For 9 crystals of three elements, the minimum direct gap and bulk modulus given below were calculated with HSE06 using the unnamed plane-wave code.

| crystal | structure | minimum direct gap (eV) | bulk modulus (GPa) |
|---|---|---|---|
| LuTaO4 | Cmc2_1 | 5.481 | 116 |
| HfTiO4 | I4_1md | 4.230 | 229 |
| MgSb2O6 | C2/m | 3.313 | 111 |
| CdSnO3 | R3c | 2.499 | 178 |
| ScAgS2 | P3m1 | 3.067 | 71 |
| AgGaS2 | P3m1 | 2.123 | 79 |
| MgHfF6 | R-3 | 9.707 | 72 |
| CaPbO3 | R-3 | 3.182 | 120 |
| MgCdS2 | P-4m2 | 3.142 | 59 |

The bulk modulus ranges from 59 GPa for MgCdS2 to 229 GPa for HfTiO4. No consistent trend connects the minimum direct gap with the bulk modulus in this table. Averaged over the 5 crystals that contain oxygen, the bulk modulus is 151 GPa, compared with 70 GPa for the remaining entries.